## Films with (110) faces, with calculated surface energy and density of states near the Fermi level

This page collects calculated values of surface energy and density of states near the Fermi level for 15 films with (110) faces. All calculations were carried out in Quantum ESPRESSO 7.5 with PBEsol.

| crystal | crystal structure | film | surface energy (J/m²) | DOS within 0.2 eV of the Fermi level (states/eV per atom) |
|---|---|---|---|---|
| Al2FeIr(110) | Heusler | 4.1 Å | 2.3 | 1.0 |
| TaNbMo2(110) | Heusler | 6.8 Å | 3.0 | 1.1 |
| Ta2N(110) | I4_1/amd | 7.7 Å | 3.3 | 0.7 |
| NbC(110) | rock salt | 9.4 Å | 3.3 | 0.4 |
| HgRu2Si(110) | P4/mmm | 4.1 Å | 2.0 | 1.7 |
| HfCoSi(110) | half-Heusler | 4.0 Å | 2.0 | 0.9 |
| CoPt(110) | P4/mmm | 7.5 Å | 2.6 | 1.4 |
| Fe3Ni2(110) | C2/m | 11.3 Å | 2.6 | 0.9 |
| HfCoW(110) | Fmmm | 6.4 Å | 2.8 | 1.1 |
| MnZn(110) | CsCl type | 6.2 Å | 1.9 | 0.9 |
| AuW(110) | CsCl type | 13.6 Å | 0.3 | 1.0 |
| Fe3NiB2(110) | Fmm2 | 7.2 Å | 2.9 | 0.7 |
| Ti2N(110) | I4_1/amd | 4.4 Å | 3.0 | 1.2 |
| NiO(110) | rock salt | 5.8 Å | 1.0 | 0.8 |
| Ta(110) | bcc | 9.3 Å | 2.6 | 1.3 |

Comparing the surface energy with the density of states near the Fermi level across the table reveals no consistent pattern. Of all entries, HgRu2Si(110) shows the highest density of states near the Fermi level (1.7 states/eV per atom). At the other end stands NbC(110), with 0.4 states/eV per atom.